Using UPET 0.3.1 and PET-OMat-S, I worked out the mean nearest-neighbour distance, formation energy and density of 9 crystals of two elements. The results are gathered in the table. Unlike the other values, the mean atomic mass comes straight from the chemical formula.

| crystal | structure | mean nearest-neighbour distance (Å) | formation energy (eV/atom) | mean atomic mass (u) | density (g/cm³) |
|---|---|---|---|---|---|
| Si5C3 | Pmm2 | 1.958 | 0.4774 | 22 | 2.79 |
| Si11C | Cm | 2.211 | 0.1034 | 27 | 2.41 |
| MnAs4 | P-1 | 2.368 | -0.0891 | 71 | 6.40 |
| WP2 | C2/m | 2.404 | -0.3708 | 82 | 9.12 |
| ZnSe | P6_3mc | 2.485 | -0.7107 | 72 | 5.07 |
| ZnSe2 | Pa-3 | 2.488 | -0.3270 | 74 | 5.71 |
| Al6Ir | I4/mmm | 2.751 | -0.2581 | 51 | 5.31 |
| ErS2 | P4/nmm | 2.773 | -1.6484 | 77 | 6.64 |
| Al6Ga | C2/m | 2.852 | 0.0142 | 33 | 3.29 |

I see a general tendency for the mean atomic mass to be lower when the formation energy is higher. It is a tendency, not a law. The tendency does not hold for MnAs4 compared with Al6Ir. Although the formation energy of MnAs4 is higher (-0.0891 eV/atom against -0.2581 eV/atom), its mean atomic mass, 71 u, is higher than the 51 u of Al6Ir. Of all the crystals in the table, Si5C3 has the highest formation energy, 0.4774 eV/atom. The lowest formation energy, -1.6484 eV/atom, belongs to ErS2.